### Calculated work function and density of states near the Fermi level for films with (010) faces

The table below lists work function and density of states near the Fermi level for 7 films with (010) faces, calculated with PBE in SIESTA 5.4.2. The structures used here come from earlier relaxations with PBEsol.

| crystal | crystal structure | film | work function (eV) | DOS within 0.2 eV of the Fermi level (states/eV per atom) |
|---|---|---|---|---|
| PtRhO4(010) | Cmmm | 6.4 Å | 6.5 | 0.7 |
| CoB4(010) | Pnnm | 8.0 Å | 5.5 | 0.3 |
| WMoSi4(010) | Cmmm | 7.8 Å | 4.3 | 0.5 |
| TiW(010) | Cmmm | 6.8 Å | 4.2 | 1.5 |
| NbMo(010) | Cmmm | 13.6 Å | 4.2 | 0.8 |
| AuSn2Sb2(010) | Aea2 | 6.6 Å | 4.1 | 0.6 |
| Pd2SiGe(010) | Pmc2_1 | 18.5 Å | 4.1 | 0.4 |

TiW(010) has the highest density of states near the Fermi level here, at 1.5 states/eV per atom, and CoB4(010) the lowest, at 0.3 states/eV per atom. There is no clear link between work function and density of states near the Fermi level in this set.